The table holds calculated density, maximum zone-centre phonon frequency without LO shift and volume per atom of 6 crystals that contain thorium. Method: PBEsol. Program: unnamed code.

<table>
<tr><th>crystal</th><th>structure</th><th>density (g/cm³)</th><th>max. phonon at Γ, no LO shift (cm⁻¹)</th><th>volume per atom (Å³)</th></tr>
<tr><td>ThCdIr</td><td>P-62m</td><td>13.7</td><td>176.10</td><td>21.70</td></tr>
<tr><td>ThO2</td><td>fluorite</td><td>10.2</td><td>450.52</td><td>14.30</td></tr>
<tr><td>ThRu2Si2</td><td>I4/mmm</td><td>9.6</td><td>394.12</td><td>16.91</td></tr>
<tr><td>ThGa2</td><td>P6/mmm</td><td>9.5</td><td>266.39</td><td>21.55</td></tr>
<tr><td>ThP2C</td><td>R-3m</td><td>7.8</td><td>1133.46</td><td>16.37</td></tr>
<tr><td>ThZr2O6</td><td>C2/m</td><td>6.5</td><td>710.89</td><td>14.44</td></tr>
</table>

ThCdIr has the largest volume per atom in the table, 21.70 Å³. The smallest volume per atom belongs to ThO2, with 14.30 Å³. Sorted by maximum zone-centre phonon frequency without LO shift, the crystals show a mostly falling volume per atom. A crystal with a higher maximum zone-centre phonon frequency without LO shift usually has a smaller volume per atom. Compare ThP2C and ThO2. For ThP2C, the maximum zone-centre phonon frequency without LO shift is 1133.46 cm⁻¹, for ThO2 it is 450.52 cm⁻¹. So the maximum zone-centre phonon frequency without LO shift of ThP2C is higher. But the volume per atom of ThP2C, 16.37 Å³, is larger than that of ThO2, 14.30 Å³.